Below are the elastic constant C12, lattice parameter a and minimum optical phonon frequency for 19 crystals with the cubic Laves structure. All values are my own calculations, done with PET-OMat-S in UPET 0.3.1.

```
crystal,C12 (GPa),a (Å),min. optical phonon at Γ (cm⁻¹)
SrLi2,12.1,9.18,87
In2Pb,29.4,8.92,-32
Ga2Pb,36.4,8.31,29
SrAl2,22.2,8.28,128
ZrCd2,58.4,8.04,23
Li2Pb,20.2,8.00,53
ZrNb2,120.5,7.88,109
YAl2,30.9,7.88,152
LuAl2,36.8,7.75,108
CaPd2,73.9,7.74,64
ZrMo2,149.5,7.61,165
Ti2Ta,101.8,7.47,-97
ThFe2,62.6,7.37,106
NbRu2,208.2,7.22,-74
NaCu2,42.4,7.22,119
TiV2,130.5,7.11,52
HfNi2,136.3,6.90,82
HfCo2,128.1,6.86,114
NbCo2,140.8,6.72,27
```

I see no clear relation between elastic constant C12 and minimum optical phonon frequency in this table.

I list imaginary phonon frequencies as negative numbers here. Wherever one appears, the structure is not stable as it stands.